### Computed values for point defects in crystals that contain scandium: substitution energy and change in volume per atom

The table below lists the substitution energy and change in volume per atom of 12 point defects in crystals that contain scandium, all calculated with PET-MAD-S 1.6 in UPET 0.3.1.

| crystal | crystal structure | defect | substitution energy (eV) | change in volume (%) |
|---|---|---|---|---|
| ScAlN2 | R-3m | Pb-doped, +2% biaxial strain in the (0001) plane, cell of 32 atoms | 7.64 | 1.2 |
| ScAlGaN3 | I4mm | Cd-doped, cell of 30 atoms | 2.53 | 2.6 |
| ScAl2GaS6 | R3 | Pb-doped, cell of 30 atoms | 2.43 | 10.9 |
| ScOs2 | P6_3/mmc | Mg-doped, cell of 36 atoms | 1.56 | -0.2 |
| ScAlAs2 | R-3m | Sn-doped, cell of 28 atoms | 1.08 | 2.0 |
| ScAl | CsCl type | Ti-doped, cell of 32 atoms | 0.60 | -1.1 |
| ScInCu2 | Heusler | Cd-doped, cell of 32 atoms | 0.52 | -0.1 |
| ScInCu | P6_3/mmc | Hf-doped, cell of 36 atoms | 0.48 | -0.1 |
| Sc3In2N5 | C2/m | Zr-doped, cell of 30 atoms | 0.17 | 1.0 |
| ScCrC2 | P6_3/mmc | N-doped, cell of 32 atoms | -0.62 | -0.7 |
| ScGaIn4N6 | P3m1 | Ge-doped, cell of 36 atoms | -0.83 | -2.2 |
| Sc3InN4 | Pmmm | Al-doped, cell of 32 atoms | -2.46 | -2.3 |

The change in volume per atom tends to follow the substitution energy. Crystals whose substitution energy is higher mostly show a larger change in volume per atom, though not in every case. The tendency does not hold for Mg-doped ScOs2 and Zr-doped Sc3In2N5. Here the crystal with the higher substitution energy, Mg-doped ScOs2 (1.56 eV against 0.17 eV), has the smaller change in volume per atom: -0.2 % against 1.0 %. Among the 5 crystals that contain aluminium, the mean substitution energy is 2.86 eV. The remaining crystals have a mean of -0.17 eV. The energies below are for neutral defects, with the pure elements serving as the source and sink of atoms.